### Worked example: band gap and volume per atom of crystals of space group Cm

Here we look at 9 crystals of space group Cm. Their band gap and volume per atom, given in the table, come from calculations with PBE carried out in the unnamed code. Unlike the other columns, the mean atomic mass needs no calculation of this kind, since it follows from the formula.

```
crystal	mean atomic mass (u)	band gap (eV)	volume per atom (Å³)
InGe3O3	54.39	0.0	18.75
Ga2TlBSb4	105.21	0.0	28.69
Zn2Ga3Si3N8	33.52	0.0	11.16
Sn2PbS3	90.13	0.1	26.16
Si7Ge	33.65	0.6	20.81
Al3TlP4	51.15	0.8	22.49
RbH2	29.16	3.1	21.20
Sc5Al11N16	23.30	3.4	11.78
NaF	20.99	5.4	14.08
```

As a rule, though not without exceptions, a larger band gap goes together with a lower mean atomic mass in this table. Sn2PbS3 and Zn2Ga3Si3N8 go against this tendency. Sn2PbS3 has the larger band gap (0.1 eV against 0.0 eV), yet its mean atomic mass is higher: 90.13 u against 33.52 u. As a rule, PBE overestimates volumes slightly, so the densities it gives are slightly lower than measured ones.